**Calculated electron affinity and mean nearest-neighbour distance for films with (11-20) faces that contain sulfur**

This section reports calculated electron affinity and mean nearest-neighbour distance for 7 films with (11-20) faces that contain sulfur. All values come from LDA calculations carried out in CP2K 2026.2.

```json
[
  {"crystal": "Pb2SeS(11-20)", "crystal structure": "R3m", "film": "4.2 Å", "electron affinity (eV)": 3.535, "mean nearest-neighbour distance (Å)": 2.687},
  {"crystal": "SnPbTeS(11-20)", "crystal structure": "R3m", "film": "4.3 Å", "electron affinity (eV)": 3.816, "mean nearest-neighbour distance (Å)": 2.699},
  {"crystal": "CdZnS2(11-20)", "crystal structure": "P3m1", "film": "7.9 Å", "electron affinity (eV)": 4.102, "mean nearest-neighbour distance (Å)": 2.312},
  {"crystal": "AlTlSeS(11-20)", "crystal structure": "R3m", "film": "7.3 Å", "electron affinity (eV)": 4.704, "mean nearest-neighbour distance (Å)": 2.504},
  {"crystal": "NaBiS2(11-20)", "crystal structure": "R-3m", "film": "8.0 Å", "electron affinity (eV)": 3.204, "mean nearest-neighbour distance (Å)": 2.611},
  {"crystal": "Cd2SeS(11-20)", "crystal structure": "P3m1", "film": "6.3 Å", "electron affinity (eV)": 4.199, "mean nearest-neighbour distance (Å)": 2.495},
  {"crystal": "CdPbSeS(11-20)", "crystal structure": "R3m", "film": "6.0 Å", "electron affinity (eV)": 3.889, "mean nearest-neighbour distance (Å)": 2.528}
]
```

The mean nearest-neighbour distance ranges from 2.312 Å for CdZnS2(11-20) up to 2.699 Å for SnPbTeS(11-20). As a rule, though not without exceptions, the crystals with a larger electron affinity are those with a smaller mean nearest-neighbour distance. One departure from the trend involves SnPbTeS(11-20) and NaBiS2(11-20). The electron affinity is 3.816 eV for SnPbTeS(11-20) and 3.204 eV for NaBiS2(11-20), whereas the mean nearest-neighbour distance is 2.699 Å and 2.611 Å respectively, so the mean nearest-neighbour distance of SnPbTeS(11-20) is larger despite its larger electron affinity.